Computed Debye temperature and volume per atom for a set of crystals that contain hafnium

For each of 9 crystals that contain hafnium, the workflow calculated the Debye temperature and volume per atom with PET-OMat-S, using UPET 0.3.1. The results are collected in the following table.

| crystal | structure | elastic Debye temperature (K) | volume per atom (Å³) |
|---|---|---|---|
| Hf2TaNbCN3 | P4mm | 497 | 11.478 |
| ZrHfTi2N4 | Cmmm | 619 | 10.904 |
| Hf2TiVO8 | Pmmm | 566 | 11.617 |
| HfMn3Fe3Si6 | P2 | 567 | 12.539 |
| HfNi2 | cubic Laves | 337 | 13.703 |
| Hf2GaRh | Pmmm | 196 | 17.923 |
| ZrHfN2 | P4/nmm | 518 | 11.895 |
| HfVN2 | R3m | 425 | 12.885 |
| Hf2Ni3S2 | R-3m | 315 | 14.740 |

Of the crystals in the table, Hf2GaRh has the largest volume per atom, at 17.923 Å³, and ZrHfTi2N4 the smallest volume per atom, at 10.904 Å³. Across the table, crystals with a larger volume per atom mostly have a lower Debye temperature, although the link is not strict. One exception is HfMn3Fe3Si6 compared with Hf2TaNbCN3. Although the volume per atom of HfMn3Fe3Si6 is larger, at 12.539 Å³ against 11.478 Å³, its Debye temperature of 567 K is higher than the 497 K of Hf2TaNbCN3.